Calculated electron affinity, band gap and ionisation energy for films that contain chlorine

For 13 films that contain chlorine, we calculated the electron affinity, band gap and ionisation energy with HSE06@PBE in GPAW 26.7.0, and the results are collected below. The crystal structures were relaxed beforehand with LDA.

| crystal | crystal structure | film | electron affinity (eV) | band gap (eV) | ionisation energy (eV) |
|---|---|---|---|---|---|
| KAuCl4(100) | I4/mcm | 10.6 Å | 5.046 | 2.924 | 7.970 |
| Os2P2NCl(010) | Pc | 5.6 Å | 4.618 | 0.703 | 5.321 |
| Li2LuCl5(100) | I4/m | 4.0 Å | 4.125 | 3.596 | 7.721 |
| Cs2GeCl6(111) | Fm-3m | 5.7 Å | 3.721 | 3.803 | 7.524 |
| CsICl2(11-20) | R-3m | 12.0 Å | 3.180 | 3.277 | 6.458 |
| Cs2TeCl6(111) | Fm-3m | 11.6 Å | 3.162 | 3.281 | 6.443 |
| PbClF(100) | P4/nmm | 10.0 Å | 2.462 | 4.479 | 6.941 |
| Na2BrCl(11-20) | R-3m | 15.9 Å | 1.636 | 5.284 | 6.920 |
| YClO(101) | P4/nmm | 6.6 Å | 1.619 | 5.928 | 7.548 |
| Ba2PCl(11-20) | R-3m | 9.1 Å | 1.565 | 1.836 | 3.401 |
| K2ICl(11-20) | R-3m | 6.8 Å | 1.428 | 4.569 | 5.998 |
| K2BrCl(10-10) | R-3m | 6.4 Å | 1.399 | 4.678 | 6.077 |
| CsCl(110) | CsCl type | 14.0 Å | 0.715 | 5.734 | 6.449 |

The band gap ranges from 0.703 eV for Os2P2NCl(010) up to 5.928 eV for YClO(101). On the whole, crystals with a larger band gap have a smaller electron affinity, though the trend is not strict. This does not hold for Cs2GeCl6(111) and Ba2PCl(11-20). The band gap of Cs2GeCl6(111) is larger (3.803 eV against 1.836 eV), but its electron affinity of 3.721 eV is larger than the 1.565 eV of Ba2PCl(11-20).